Crystals of space group Cm, calculated lattice parameter c and band gap

We calculated lattice parameter c and band gap for 7 crystals of space group Cm with vdW-DF-cx. VASP 6.6.1 was used for all runs. The results are listed below.

```
crystal     c (Å)  band gap (eV)
Si2GeSn3N8   6.02          1.080
Na4SeS5      6.76          1.020
Na4Se5S      6.91          0.595
Si5Ge6Sn     8.03          0.232
ZrSi5Ge6     7.64          0.000
HfSi5Ge6     7.62          0.000
Si5Ge6Pb     8.07          0.000
```

In most cases, the crystal with the larger lattice parameter c has the smaller band gap. Si5Ge6Sn and HfSi5Ge6 go against this tendency. Si5Ge6Sn has the larger lattice parameter c of the two (8.03 Å against 7.62 Å). Yet its band gap is larger: 0.232 eV against 0.000 eV.